Calculations with PBEsol in FLEUR supplied the degrees of spin polarisation near the Fermi level shown below for 10 crystals of space group R3m. The column of mean atomic mass is fixed by the formula of each crystal and is not a computed result.

```
crystal     mean atomic mass (u)  degree of spin polarisation (%)
FeNiPdPt                  104.01                               47
CoCu2Pt                    95.28                               58
NiCu2Pt                    95.22                               47
CoNi4AgSn2                 79.87                               32
Co2NiPd2                   77.88                               60
CoNi2Pd2                   77.83                               72
FeCo2Pd2                   77.31                               60
Co3NiCu                    59.81                               64
Fe3CoNi                    57.03                                6
AlCoCu2                    53.25                               45
```

Within this set, knowing the degree of spin polarisation near the Fermi level of a crystal says little about its mean atomic mass. Among the entries, 4 crystals contain palladium. Their mean degree of spin polarisation near the Fermi level is 60 %, while that of the others is 42 %. In this table the highest degree of spin polarisation near the Fermi level belongs to CoNi2Pd2 (72 %) and the lowest to Fe3CoNi (6 %).